**Crystals of three elements: Grüneisen parameter, density, linear thermal expansion coefficient at 300 K and shear modulus**

Below are the Grüneisen parameter, density, linear thermal expansion coefficient at 300 K and shear modulus of 6 crystals of three elements, each calculated with PBEsol using VASP 6.6.1.

```
crystal          Grüneisen parameter at 300 K  density (g/cm³)  linear thermal expansion at 300 K (×10⁻⁶/K)  shear modulus (GPa)
K4I3Br (Pm-3m)                            1.7            3.093                                         44.9                    6
Rb3KI4 (Pm-3m)                            1.6            3.519                                         41.6                    5
Ba3SrS4 (Pm-3m)                           1.5            4.259                                         13.5                   28
Ti3InC (Pm-3m)                            1.4            6.062                                          6.8                  100
NiW2B2 (Immm)                             1.8           14.627                                          5.5                  208
In3AsP2 (I-4m2)                           0.6            5.063                                          4.7                   30
```

NiW2B2 has the highest density here (14.627 g/cm³), while K4I3Br has the lowest (3.093 g/cm³). On the whole, the shear modulus follows the density: a higher density mostly comes with a higher shear modulus. Compare Rb3KI4 with K4I3Br: Rb3KI4 has the higher density (3.519 g/cm³ versus 3.093 g/cm³), but a shear modulus (5 GPa) that is lower than that of K4I3Br (6 GPa).